## Crystals with the fcc structure compared by density and volume per atom

The density and volume per atom of 10 crystals with the fcc structure were calculated with VASP at the PBEsol level and are collected in the table.

| crystal | density (g/cm³) | volume per atom (Å³) |
|---|---|---|
| Mn | 8.8 | 10.34 |
| Ru | 12.5 | 13.38 |
| Mo | 10.2 | 15.57 |
| C | 2.9 | 6.98 |
| Cd | 8.9 | 21.09 |
| F | 3.5 | 9.08 |
| Cr | 7.6 | 11.43 |
| Yb | 8.9 | 32.18 |
| Fe | 9.4 | 9.87 |
| N | 3.2 | 7.23 |

On the whole, the density is higher where the volume per atom is larger. One exception is Yb, whose volume per atom of 32.18 Å³ is larger than the 13.38 Å³ of Ru, whilst its density, 8.9 g/cm³, is lower than 12.5 g/cm³. The density follows from the mean atomic mass over the volume per atom, times 1.6605 to convert from u per Å³ to g/cm³.